For 11 films with (110) faces that contain cobalt, the surface energy and mean nearest-neighbour distance below were calculated with MEAM in LAMMPS 22 Jul 2025.

```
crystal        crystal structure    film  surface energy (J/m²)  mean nearest-neighbour distance (Å)
CoPt(110)                 P4/mmm   5.7 Å                   2.41                                2.615
CoPd(110)                   Pmmm   4.2 Å                   1.72                                2.511
CoCu3(110)                P4/mmm   5.2 Å                   1.53                                2.502
Co(110)                      fcc  13.7 Å                   2.25                                2.448
Mn2CoNi(110)              P4/mmm   6.1 Å                   1.49                                2.435
MnCo(110)              CsCl type   7.9 Å                   1.67                                2.429
MnFe2Co(110)                P4mm   4.0 Å                   1.93                                2.425
MnFeCoNi(110)               P4mm   4.1 Å                   1.64                                2.418
Co3Pd2(110)               I4/mmm   3.7 Å                   2.01                                2.417
AlCo(110)              CsCl type   8.0 Å                   1.79                                2.406
Fe2Co(110)                  Cmme   3.5 Å                   2.36                                2.351
```

Across this table, surface energy and mean nearest-neighbour distance vary without a clear connection.